### Comparing formation energies across crystals of three elements

To get a feel for how such data can be read, we start from a table of 17 crystals of three elements. Their formation energies were calculated with PBEsol in GPAW. We should keep in mind that the mean atomic mass is fixed by the formula and is therefore not a calculated result.

\begin{tabular}{lrrr}
\hline
crystal & structure & formation energy (eV/atom) & mean atomic mass (u) \\
\hline
AlGaBi2 & R3m & 0.06 & 128.7 \\
LaGa4In2 & Cmm2 & -0.34 & 92.5 \\
GaIn2Te3 & P-3m1 & -0.27 & 113.7 \\
Al3GaPd2 & Fmm2 & -0.53 & 60.6 \\
Pb2TeS & Ima2 & -0.28 & 143.5 \\
Si3Ge5Pb2 & C2 & 0.15 & 86.2 \\
Nb4GeC3 & P6\_3/mmc & -0.66 & 60.0 \\
Mn2CoRh & Heusler & 0.03 & 67.9 \\
CuAsSe2 & I-42d & 0.04 & 74.1 \\
MgGeBi2 & I-42d & 0.10 & 128.7 \\
Pd4TeSe7 & P3m1 & -0.33 & 92.2 \\
Pd6Si5Ge & P4mm & -0.55 & 71.0 \\
BaLi2S2 & P-3m1 & -1.62 & 43.1 \\
TiNiSi4 & P2/c & -0.37 & 36.5 \\
Ca4SiGe7 & R3m & -0.50 & 58.1 \\
NbAl6W2 & C222 & -0.04 & 69.2 \\
MoSiGe & Pmc2\_1 & -0.40 & 65.6 \\
\hline
\end{tabular}

There is a clear trend between the formation energy and the mean atomic mass. On the whole, the crystals with a higher formation energy also show a higher mean atomic mass. An exception can be found in Si3Ge5Pb2 and Pb2TeS. With 0.15 eV/atom, Si3Ge5Pb2 has a higher formation energy than Pb2TeS with −0.28 eV/atom, yet its mean atomic mass (86.2 u) is lower than the mean atomic mass of Pb2TeS (143.5 u).